The following table covers 9 crystals of four elements. It shows their calculated volume per atom, formation energy and density, obtained with PBE in SIESTA 5.4.2.

| crystal | structure | volume per atom (Å³) | formation energy (eV/atom) | density (g/cm³) |
|---|---|---|---|---|
| TiTaNb2Re4 | P2/m | 16.114 | -0.2304 | 14.94 |
| TaNbSi2Ge2 | Cm | 15.752 | -0.2974 | 8.35 |
| HfNbAlC | P-6m2 | 15.618 | -0.6690 | 8.25 |
| Zr7HfC3N5 | Cm | 12.481 | -1.6351 | 7.68 |
| Ba2RuSnO6 | P4/mmm | 14.191 | -1.9773 | 6.91 |
| NiPd2Mo2Si4 | P3m1 | 15.969 | 0.0015 | 6.65 |
| ZrTi2MoC4 | C2/m | 10.933 | -0.7085 | 6.28 |
| CaZr2PbO6 | Amm2 | 14.239 | -2.9379 | 6.13 |
| Mg4SiSn3N8 | P3m1 | 13.809 | -0.4862 | 4.46 |

For most crystals here, the volume per atom and the formation energy change in the same direction. A larger volume per atom usually comes with a higher formation energy. The tendency does not hold everywhere. Take CaZr2PbO6 and ZrTi2MoC4. The volume per atom of CaZr2PbO6 is 14.239 Å³ and that of ZrTi2MoC4 is 10.933 Å³, so CaZr2PbO6 has the larger volume per atom. Even so, the formation energy of CaZr2PbO6 is lower than that of ZrTi2MoC4, -2.9379 eV/atom compared with -0.7085 eV/atom.